Here we summarize SevenNet-l3i5 calculations in SevenNet of the mean nearest-neighbour distance, density and formation energy for 19 crystals of space group C2/m. Note that the mean atomic mass comes from the formula alone, not from the calculations.

```
crystal    mean nearest-neighbour distance (Å)  mean atomic mass (u)  density (g/cm³)  formation energy (eV/atom)
AgPt2Ir                                   2.73                 172.6           18.041                      0.1724
CaMnTe2                                   3.03                  87.6            5.017                     -0.8192
Fe9CoPt2                                  2.47                  79.3           10.369                     -0.1363
Ta2Nb3N5                                  2.17                  71.1           10.713                     -0.9324
HfTa3O8                                   2.04                  70.8            9.614                     -2.7674
SiGe4                                     2.43                  63.7            4.604                     -0.0002
Sr2HfMoN4                                 2.30                  63.2            7.602                     -0.9616
Ni2Cu3                                    2.50                  61.6            9.046                      0.0178
LuYNi4Si4                                 2.44                  61.1            6.875                     -0.8600
TiAlBi2O6                                 1.99                  58.9            8.204                     -2.0032
VWSi4                                     2.58                  57.9            7.278                     -0.3955
In2O3                                     2.11                  55.5            6.686                     -1.5073
ZrHf2TiO8                                 2.03                  52.0            6.996                     -3.3284
Sr2NbRuO6                                 2.13                  46.5            5.910                     -2.3643
Al5In                                     2.85                  41.6            3.730                      0.0881
Sr2MgB2S6                                 2.10                  37.6            2.914                     -1.2377
Y2Si2O7                                   1.76                  31.5            3.890                     -3.2224
Sc4AlGaN6                                 2.18                  30.0            4.659                     -1.4772
ScAlN2                                    2.09                  25.0            4.139                     -1.5091
```

The density spans from 2.914 g/cm³ for Sr2MgB2S6 to 18.041 g/cm³ for AgPt2Ir. On the whole, a higher density goes with a higher mean atomic mass, but not in every case. The trend does not hold for TiAlBi2O6 and CaMnTe2. With 8.204 g/cm³ against 5.017 g/cm³, TiAlBi2O6 has the higher density, and still its mean atomic mass, at 58.9 u, is lower than that of CaMnTe2, at 87.6 u. Density is mean atomic mass over volume per atom, so heavier atoms can still give a lower density if they are spread out enough. That is the case for CaMnTe2, with 29.0 Å³ per atom against 11.9 Å³ for TiAlBi2O6.